### Films with (001) faces: ionisation energy, minimum direct gap and electron affinity

Listed here are 10 films with (001) faces with their ionisation energy, minimum direct gap and electron affinity, all calculated at the PBEsol level using VASP.

| crystal | crystal structure | film | ionisation energy (eV) | minimum direct gap (eV) | electron affinity (eV) |
|---|---|---|---|---|---|
| Sr2PdO3(001) | Immm | 12.7 Å | 2.8 | 0.47 | 2.53 |
| Li3CuHN(001) | – | 10 Å, Cu at the surface | 4.6 | 0.59 | 4.02 |
| In3Tl2I5(001) | – | 12 Å, Tl at the surface | 5.0 | 1.57 | 3.53 |
| ZnP2(001) | P4_32_12 | 9.2 Å | 5.1 | 1.65 | 3.68 |
| InI(001) | Cmcm | 7.0 Å | 5.2 | 1.75 | 3.53 |
| CdS(001) | rock salt | 5.4 Å | 5.4 | 1.86 | 4.49 |
| BaSiN2(001) | Cmce | 7.6 Å | 3.2 | 1.94 | 1.38 |
| BaO2(001) | I4/mmm | 10.3 Å | 4.4 | 2.16 | 2.25 |
| NaReO4(001) | I4_1/a | 11.5 Å | 8.0 | 3.44 | 4.56 |
| GaCl2(001) | Pnna | 9.5 Å | 6.9 | 3.75 | 3.22 |

Crystals with a higher ionisation energy tend to have a larger electron affinity as well. One exception is GaCl2(001), whose ionisation energy of 6.9 eV is higher than the 4.6 eV of Li3CuHN(001), whilst its electron affinity, 3.22 eV, is smaller than 4.02 eV. At the top end, NaReO4(001) reaches an ionisation energy of 8.0 eV, and at the bottom end Sr2PdO3(001) has 2.8 eV.